**Distance to the site's neighbours, change in volume per atom and substitution energy for arsenic-doped crystals**

For 15 arsenic-doped crystals I ran SevenNet-l3i5+D3(BJ) calculations in SevenNet. The table gives the resulting distance to the site's neighbours, change in volume per atom and substitution energy.

| crystal | crystal structure | defect | mean distance to neighbours (Å) | change in volume (%) | substitution energy (eV) |
|---|---|---|---|---|---|
| Se | P3_221 | As-doped, cell of 27 atoms | 2.5271 | −1.9 | 0.02 |
| Ge | P6_3/mmc | As-doped, cell of 36 atoms | 2.5256 | 0.2 | 0.15 |
| PtSn2S6 | P-3m1 | As-doped, cell of 36 atoms | 2.4448 | 0.9 | 0.31 |
| ZnSe2 | Pa-3 | As-doped, cell of 24 atoms | 2.5221 | −0.5 | 0.50 |
| BiSb3Te3Se3 | R3m | As-doped, cell of 30 atoms | 2.9327 | −1.0 | 0.70 |
| W2Mo2Se7S | Pm | As-doped, cell of 24 atoms | 2.5421 | −0.2 | 0.86 |
| Pd3P2S8 | P-3m1 | As-doped, cell of 26 atoms | 2.2241 | 2.0 | 1.19 |
| Ga3InSe2S2 | P3m1 | As-doped, cell of 32 atoms | 2.4066 | 0.0 | 1.29 |
| MoS2 | P6_3/mmc | As-doped, +0.75% biaxial strain in the (0001) plane, cell of 24 atoms | 2.5428 | 0.2 | 1.45 |
| Al4TeSe2S | P3m1 | As-doped, cell of 32 atoms | 2.4100 | 0.0 | 1.53 |
| ZnGa2S4 | P-42m | As-doped, cell of 28 atoms | 2.3758 | 0.6 | 1.68 |
| Al4Se3S | P3m1 | As-doped, cell of 32 atoms | 2.4247 | 1.2 | 2.05 |
| Hf2Se3S | P3m1 | As-doped, cell of 24 atoms | 2.6696 | 0.3 | 2.41 |
| BN | wurtzite | As-doped, cell of 72 atoms | 1.9267 | 2.0 | 8.70 |
| TiSi3O8 | Immm | As-doped, cell of 36 atoms | 2.2843 | 18.4 | 9.35 |

The distance to the site's neighbours and the change in volume per atom tend to move in opposite directions here. One exception: As-doped Hf2Se3S has a larger distance to the site's neighbours than As-doped ZnSe2, 2.6696 Å against 2.5221 Å, but its change in volume per atom is larger, 0.3 % against −0.5 %. As-doped BiSb3Te3Se3 has the largest distance to the site's neighbours in the table, 2.9327 Å. As-doped BN has the smallest, 1.9267 Å.

The energies assume neutral defects. Atoms added or removed come from or go to the pure elements.